Let's look at 8 crystals of three elements. We use FLEUR with LDA (VWN) to calculate their minimum direct gaps, and the table sums them up. We take the crystal structures as relaxed beforehand with r2SCAN, and compute everything here on top of them. The mean atomic mass in the table doesn't come from the calculations. We get it straight from the formula.

| crystal | minimum direct gap (eV) | mean atomic mass (u) |
|---|---|---|
| Si3GeO8 (Pmmm) | 3.996 | 24 |
| NaScF4 (R-3m) | 6.154 | 24 |
| AlBP2 (P3m1) | 1.267 | 25 |
| ZnGa2O4 (spinel) | 2.764 | 38 |
| Ga3InP4 (P-43m) | 1.016 | 56 |
| Be4Te3Se (P-4m2) | 1.817 | 62 |
| CaGa2Se4 (I-4) | 2.081 | 71 |
| Pb6Te5Se (P2/m) | 0.514 | 163 |

The minimum direct gap runs from 0.514 eV for Pb6Te5Se up to 6.154 eV for NaScF4. Minimum direct gap and mean atomic mass tend to pull in opposite directions here: a larger minimum direct gap usually comes with a lower mean atomic mass. CaGa2Se4 breaks this: its minimum direct gap is 2.081 eV against 1.267 eV for AlBP2, so it has the larger minimum direct gap, yet its mean atomic mass of 71 u is higher than the 25 u of AlBP2. The 3 crystals that contain selenium have a mean minimum direct gap of 1.471 eV, and the others have one of 3.039 eV.